The density and density of states near the Fermi level of 12 crystals of space group C2/m were computed with LDA in CP2K. The table collects the results.

| crystal | density (g/cm³) | DOS within 0.2 eV of the Fermi level (states/eV per atom) |
|---|---|---|
| CsYNi4As4 | 6.59 | 0.60 |
| Ga4Te3Se3 | 6.43 | 0.31 |
| ZnTe3N | 6.54 | 0.48 |
| SiGeSn | 5.00 | 0.05 |
| Ni2Cu3 | 9.64 | 0.73 |
| In4PClO4 | 5.61 | 0.30 |
| Ni3Sn2Sb2 | 8.98 | 0.42 |
| Ti5CN4 | 5.56 | 0.33 |
| Al2Cu | 4.70 | 0.30 |
| ZrTiMo2C4 | 7.52 | 0.33 |
| Zr6Al2CO | 6.21 | 0.64 |
| Sb2AsPF | 5.77 | 0.19 |

Crystals with a higher density mostly have a higher density of states near the Fermi level as well. For ZrTiMo2C4 and Zr6Al2CO the order is not as expected. ZrTiMo2C4 has a higher density (7.52 g/cm³ against 6.21 g/cm³) and a lower density of states near the Fermi level (0.33 states/eV per atom against 0.64 states/eV per atom). The 3 crystals that contain nickel have a mean density of 8.40 g/cm³. The others have a mean of 5.93 g/cm³.